This table brings together 7 crystals of space group Imm2 and their mean nearest-neighbour distance, net spin moment per atom, density and formation energy. The numbers come from PBEsol calculations run in VASP.

```
crystal        mean nearest-neighbour distance (Å)  net moment per atom (μB)  density (g/cm³)  formation energy (eV/atom)
BaSrNiO3                                     2.128                      0.02              6.0                     −2.1244
Fe3CoB4                                      1.950                      0.50              7.2                     −0.4472
CoAg3                                        2.722                      0.40             10.4                      0.3284
Co3Ni                                        2.433                      1.37              9.4                     −0.0026
Al6Co2NiPtRh2                                2.490                      0.09              8.2                     −0.8110
CdCu3Sn2O8                                   2.018                      0.07              6.5                     −1.1045
Zr2TaRuO8                                    2.012                      0.08              6.9                     −2.7189
```

Of all the crystals in the table, CoAg3 has the highest density at 10.4 g/cm³, while BaSrNiO3 has the lowest density at 6.0 g/cm³. On the whole, crystals with a higher density also have a higher formation energy, though not every pair follows this. Al6Co2NiPtRh2 goes against this: its density is higher than that of Fe3CoB4 (8.2 g/cm³ against 7.2 g/cm³), yet its formation energy is lower (−0.8110 eV/atom against −0.4472 eV/atom). If we split the table, the 3 crystals that contain oxygen come to a mean density of 6.5 g/cm³, against 8.8 g/cm³ for all others.